Here we have 9 crystals of space group R3. Their linear thermal expansion coefficient at 300 K, elastic constant C33, bulk modulus and heat capacity at 300 K were computed with PET-OMAD-S, using UPET 0.3.1.

```
crystal,linear thermal expansion at 300 K (×10⁻⁶/K),C33 (GPa),bulk modulus (GPa),isobaric heat capacity at 300 K (J/(K·mol of atoms))
MgZnGe2O6,7.5,262.7,174.6,18.5
MgCdGe2O6,8.0,232.8,163.7,18.9
Co3NiSi4,9.4,369.3,222.2,21.7
Co3IrSi4,9.1,400.4,233.3,22.0
Co4Si3Ge,9.6,363.1,214.1,22.1
Co3PdSi4,10.2,352.2,214.3,22.2
Co3PtSi4,10.0,363.5,223.1,22.3
Ru4Si3Ge,5.4,333.5,189.3,22.3
Ni4Si3Ge,14.8,211.8,168.7,23.5
```

Of all entries, Co3IrSi4 has the highest elastic constant C33, at 400.4 GPa, and Ni4Si3Ge the lowest, at 211.8 GPa. As a rule, crystals with a higher bulk modulus here also have a higher elastic constant C33, though not every pair follows it. The tendency does not hold for Co3PdSi4 and Co4Si3Ge. The bulk modulus is 214.3 GPa for Co3PdSi4 and 214.1 GPa for Co4Si3Ge, while the elastic constant C33 is 352.2 GPa and 363.1 GPa respectively, so the elastic constant C33 of Co3PdSi4 is lower.